The following table lists 7 crystals of space group Cmm2 that contain tin together with their lattice parameter b and minimum optical phonon frequency, values that were obtained from PET-OMat-S calculations carried out in UPET 0.3.1.

| crystal | b (Å) | min. optical phonon at Γ (cm⁻¹) |
|---|---|---|
| ZrFe3Mo3Sn6 | 9.5966 | 54 |
| Si5Sn2Pb | 8.4498 | 45 |
| Si5Sn3 | 8.3669 | 55 |
| Si5GeSn2 | 8.1979 | 63 |
| Si3Ge2SnC2 | 7.8158 | 62 |
| Si5Sn2C | 7.7976 | 71 |
| SiGe2SnO8 | 6.4360 | 130 |

Looking across the table, the minimum optical phonon frequency is mostly lower where the lattice parameter b is larger, even if this does not hold for every pair of crystals. An exception can be seen in ZrFe3Mo3Sn6 compared with Si5Sn2Pb, since ZrFe3Mo3Sn6 has a larger lattice parameter b (9.5966 Å as opposed to 8.4498 Å) but a higher minimum optical phonon frequency (54 cm⁻¹ as opposed to 45 cm⁻¹). Taken as a group, the 3 crystals that contain germanium show a mean lattice parameter b of 7.4832 Å, compared with 8.5527 Å for the others. Within this set, ZrFe3Mo3Sn6 has the largest lattice parameter b, at 9.5966 Å, whereas SiGe2SnO8 has the smallest lattice parameter b, at 6.4360 Å.